Table of electron affinity and minimum direct gap for films that contain oxygen

For 7 films that contain oxygen, the electron affinity and minimum direct gap were calculated with r2SCAN+D3(BJ)-ATM, using the unnamed plane-wave code, and are given in the following table.

| crystal | crystal structure | film | electron affinity (eV) | minimum direct gap (eV) |
|---|---|---|---|---|
| Al2O3(100) | C2/m | 11.6 Å | 1.9 | 5.5 |
| HfO2(101) | P4_2/nmc | 11.7 Å | 2.3 | 4.9 |
| ThSiO4(110) | I4_1/amd | 5.0 Å | 2.7 | 4.4 |
| TaNbO5(010) | P2_1/m | 3.8 Å | 3.8 | 3.4 |
| NbGaO4(001) | P2/c | 4.9 Å | 4.3 | 3.1 |
| SrTiO3(100) | I4/mcm | 8.3 Å | 3.6 | 2.8 |
| In2O3(010) | Pbcn | 5.5 Å | 5.4 | 1.1 |

Crystals with a larger minimum direct gap tend to have a smaller electron affinity. The tendency does not hold for TaNbO5(010) and SrTiO3(100). With a minimum direct gap of 3.4 eV, TaNbO5(010) exceeds SrTiO3(100) (2.8 eV), but the electron affinity of TaNbO5(010), 3.8 eV, is larger than that of SrTiO3(100), 3.6 eV. The largest electron affinity in the table belongs to In2O3(010), with 5.4 eV, and the smallest to Al2O3(100), with 1.9 eV.